## Mean nearest-neighbour distance and density across crystals with the cubic perovskite structure

For 9 crystals with the cubic perovskite structure, the mean nearest-neighbour distance and density were calculated with PET-OMAD-S using UPET, and the results are collected below. Unlike the other columns, the mean atomic mass is not computed but simply read off from the formula.

```json
[
  {"crystal": "RbPbBr3", "mean nearest-neighbour distance (Å)": 3.1740, "density (g/cm³)": 4.4, "mean atomic mass (u)": 106},
  {"crystal": "CsMgF3", "mean nearest-neighbour distance (Å)": 2.2593, "density (g/cm³)": 4.9, "mean atomic mass (u)": 43},
  {"crystal": "KNbH3", "mean nearest-neighbour distance (Å)": 2.1321, "density (g/cm³)": 3.7, "mean atomic mass (u)": 27},
  {"crystal": "BaNbO3", "mean nearest-neighbour distance (Å)": 2.2088, "density (g/cm³)": 6.8, "mean atomic mass (u)": 56},
  {"crystal": "SrMoO3", "mean nearest-neighbour distance (Å)": 2.1407, "density (g/cm³)": 6.2, "mean atomic mass (u)": 46},
  {"crystal": "CsGeBr3", "mean nearest-neighbour distance (Å)": 2.9601, "density (g/cm³)": 4.5, "mean atomic mass (u)": 89},
  {"crystal": "CaHfO3", "mean nearest-neighbour distance (Å)": 2.2001, "density (g/cm³)": 6.6, "mean atomic mass (u)": 53},
  {"crystal": "CsCdCl3", "mean nearest-neighbour distance (Å)": 2.8186, "density (g/cm³)": 4.1, "mean atomic mass (u)": 70},
  {"crystal": "TlHgBr3", "mean nearest-neighbour distance (Å)": 2.9546, "density (g/cm³)": 6.6, "mean atomic mass (u)": 129}
]
```

The mean nearest-neighbour distance ranges from 2.1321 Å for KNbH3 up to 3.1740 Å for RbPbBr3. The mean atomic mass mostly rises along with the mean nearest-neighbour distance. It does not hold for CsMgF3 and CaHfO3. Here the crystal with the larger mean nearest-neighbour distance, CsMgF3 (2.2593 Å against 2.2001 Å), is also the one whose mean atomic mass is lower (43 u against 53 u).